Density, Debye temperature and volume per atom of crystals of space group Pm

Each row is one of 17 crystals of space group Pm, with its density, Debye temperature and volume per atom as calculated with PET-OMat-S in UPET. Whether all of these crystals can be made is not something these calculations show, and some are known only on paper.

```
crystal        density (g/cm³)  elastic Debye temperature (K)  volume per atom (Å³)
Sn6Pb2Te2Se5S              6.3                         136.96                29.974
AlIn5SbAs4P                5.0                         240.61                29.028
MgZn3Te2SeS                4.6                         242.18                26.487
AlGaSbAs                   4.5                         293.32                26.871
Al4Ga2Sb3As2P              4.2                         312.36                26.278
Al4Ga2Sb3P3                3.9                         331.61                25.220
MgMnCu4Si2S8               3.6                         359.20                18.777
Ni3PtSi2Ge2                8.6                         361.22                13.746
PdPt2IrSi4                11.1                         365.40                15.014
Ta7NbC2N2                 14.2                         377.36                13.783
Ni3PdSi4                   6.4                         442.33                12.870
ZrHfTi2Si4                 6.1                         503.45                16.217
ScZnAlSnN4                 4.9                         507.29                13.206
Zr2Hf4C5N                 10.7                         564.37                12.571
Y2Sc3In3N8                 6.2                         577.66                12.929
Y3Sc4GaN8                  5.2                         600.32                12.653
Si3GeSnC3                  4.6                         608.52                14.191
```

- As a rough rule in this table, a higher Debye temperature goes along with a smaller volume per atom, with some exceptions.
- Take Si3GeSnC3 and Ni3PdSi4, though. The Debye temperature of Si3GeSnC3 is higher, 608.52 K to 442.33 K, but its volume per atom, at 14.191 Å³, is larger than the 12.870 Å³ of Ni3PdSi4.
- If we look down the Debye temperature column, Si3GeSnC3 has the highest Debye temperature, 608.52 K, while Sn6Pb2Te2Se5S has the lowest Debye temperature, 136.96 K.